# Calculated bulk modulus, formation energy, minimum optical phonon frequency and elastic constant C44 across crystals of three elements

This table gives the bulk modulus, formation energy, minimum optical phonon frequency and elastic constant C44 of 10 crystals of three elements. Every value was computed with PET-OMat-S using UPET.

| crystal | bulk modulus (GPa) | formation energy (eV/atom) | min. optical phonon at Γ (cm⁻¹) | C44 (GPa) |
|---|---|---|---|---|
| Ag3BiS3 (R3c) | 22.36 | −0.149 | 18 | 7.54 |
| CoAuSi4 (R-3m) | 135.06 | −0.117 | 42 | 14.27 |
| Ba3Te2Se (P-6m2) | 29.46 | −1.827 | 39 | 16.70 |
| YZn4Al8 (I4/mmm) | 73.03 | −0.098 | 38 | 18.59 |
| Tl2GeTe (I-42d) | 28.23 | 0.050 | 25 | 19.51 |
| Ga5As4N (R3m) | 65.67 | −0.177 | 42 | 33.34 |
| Al5NiPt (R3m) | 107.70 | −0.334 | 51 | 33.79 |
| ScInN2 (P-4m2) | 125.50 | −0.807 | 156 | 57.18 |
| CoIr2Si6 (P-3m1) | 171.85 | −0.463 | 68 | 57.97 |
| Hf6Sn2B (P-62m) | 116.72 | −0.365 | 75 | 83.71 |

Crystals with a higher elastic constant C44 mostly have a higher minimum optical phonon frequency as well, though not without exceptions. For Tl2GeTe (elastic constant C44 19.51 GPa, minimum optical phonon frequency 25 cm⁻¹) and CoAuSi4 (elastic constant C44 14.27 GPa, minimum optical phonon frequency 42 cm⁻¹), the tendency fails: the higher elastic constant C44 belongs to Tl2GeTe, yet its minimum optical phonon frequency is lower. Values of elastic constant C44 range from 7.54 GPa for Ag3BiS3 up to 83.71 GPa for Hf6Sn2B. ScInN2 and CoIr2Si6 have nearly the same elastic constant C44 (57.18 GPa and 57.97 GPa) but clearly different minimum optical phonon frequency: 156 cm⁻¹ against 68 cm⁻¹.